For 20 crystals that contain tellurium, I give the density and volume per atom below. These are calculated values, obtained with PET-OMat-S+D3(BJ) as implemented in UPET. The column for mean atomic mass is derived from each formula, not computed.

| crystal | structure | density (g/cm³) | mean atomic mass (u) | volume per atom (Å³) |
|---|---|---|---|---|
| Al2TeSe | R3m | 3.95 | 65.1 | 27.37 |
| Mg2Zn4Te3S3 | Cm | 4.40 | 65.8 | 24.84 |
| MgZnTe2 | P-4m2 | 4.68 | 86.2 | 30.61 |
| ZnAlSbTe | R3m | 4.95 | 85.4 | 28.66 |
| Ga8TeSe6S | Cm | 4.99 | 74.5 | 24.76 |
| MgCd2Te3 | P3m1 | 5.13 | 105.3 | 34.11 |
| Ga2TeSe | Cm | 5.26 | 86.5 | 27.30 |
| Cd4TeSeS2 | I-4 | 5.30 | 90.0 | 28.22 |
| GaInTeSe | Cm | 5.35 | 97.8 | 30.35 |
| In4TeSe2S | Cm | 5.36 | 97.1 | 30.10 |
| GaInTe2 | P3m1 | 5.64 | 109.9 | 32.37 |
| AlGaCuAgTe4 | I-4 | 5.67 | 97.3 | 28.49 |
| GaAsTeSe2 | Cm | 6.09 | 86.0 | 23.45 |
| Zn2BeHgTe4 | I-42m | 6.30 | 106.3 | 28.03 |
| BiSb3Te6 | C2/m | 6.85 | 134.0 | 32.47 |
| BiSb3Te6 | Cm | 6.86 | 134.0 | 32.42 |
| MgZnHg6Te6SeS | R3m | 7.09 | 135.6 | 31.76 |
| TaCu3Te4 | P-43m | 7.45 | 110.2 | 24.56 |
| Bi2Te2Se | R3m | 7.80 | 150.4 | 32.01 |
| W3MoTe2SeS5 | Pm | 7.98 | 95.2 | 19.80 |

On the whole, the mean atomic mass follows the density: a higher density mostly comes with a higher mean atomic mass. Compare GaAsTeSe2 with MgCd2Te3: GaAsTeSe2 has the higher density (6.09 g/cm³ versus 5.13 g/cm³), but a mean atomic mass (86.0 u) that is lower than that of MgCd2Te3 (105.3 u).

Although its atoms are heavier, MgCd2Te3 is less dense than GaAsTeSe2 because they take up more room: 34.11 Å³ per atom against 23.45 Å³. Density is mean atomic mass over volume per atom, so this accounts for the difference. The 3 crystals that contain bismuth have a mean density of 7.17 g/cm³. The others average 5.62 g/cm³. The highest density in the table belongs to W3MoTe2SeS5, at 7.98 g/cm³, and the lowest to Al2TeSe, at 3.95 g/cm³.